**Films that contain selenium: electron affinity, band gap and ionisation energy**

This file covers 20 films that contain selenium. Their electron affinity, band gap and ionisation energy are results of calculations with r2SCAN in VASP, not measured values. Prior to these calculations, all structures had been relaxed using PBEsol.

```
crystal,crystal structure,film,electron affinity (eV),band gap (eV),ionisation energy (eV)
Mg3TeSeS(100),Imm2,10.7 Å,3.087,2.647,5.734
MgZnSeS(11-20),R3m,4.0 Å,3.091,3.246,6.337
Pb2SeS(110),P4/mmm,12.0 Å,3.160,1.339,4.500
CdPbSeS(11-20),R3m,8.0 Å,3.262,1.889,5.151
MgSe(10-10),wurtzite,14.6 Å,3.289,3.225,6.514
K3Se2Cl3O7(010),–,"8 Å, Se at the surface",3.325,2.704,6.029
SnPbSeS(11-20),P3m1,4.1 Å,3.360,1.682,5.042
La3B3Se2O7(010),–,"8 Å, Se at the surface",3.391,1.903,5.294
Pb4Te2SeS(010),C2/m,8.8 Å,3.615,1.248,4.864
GaAgSe2(110),I-42d,4.2 Å,3.656,2.597,6.253
MgCdSeS(11-20),–,"8 Å, Se at the surface",3.712,2.550,6.262
AlAgSeS(010),Cc,12.2 Å,3.878,2.140,6.018
MgCd2Se3(100),I-4m2,10.7 Å,4.001,2.111,6.112
Ga2HgSe2(010),C2/m,9.3 Å,4.041,1.145,5.186
ZrSiSeO3(110),–,"9 Å, Se at the surface",4.048,1.581,5.629
Sc2GeTe3Se(100),Imm2,8.6 Å,4.098,0.554,4.652
Ge3TeSeS(010),Cm,5.9 Å,4.186,0.655,4.841
Ge2SnTe2Se(010),Cm,6.3 Å,4.202,0.533,4.736
Sn4Pb2Te3Se3(110),P2/m,7.6 Å,4.302,0.683,4.985
RuSe2(001),Pa-3,5.9 Å,4.338,0.657,4.996
```

- In general, a larger band gap is accompanied by a higher ionisation energy, with some exceptions.
- The tendency does not hold for Pb2SeS(110) and RuSe2(001). Although the band gap of Pb2SeS(110) is larger (1.339 eV compared with 0.657 eV), its ionisation energy, 4.500 eV, is lower than that of RuSe2(001), 4.996 eV.
- MgZnSeS(11-20) shows the largest band gap in the set, 3.246 eV, while Ge2SnTe2Se(010) shows the smallest, 0.533 eV.
- The mean band gap is 0.581 eV for the 3 crystals that contain germanium and 1.962 eV for the rest of the table.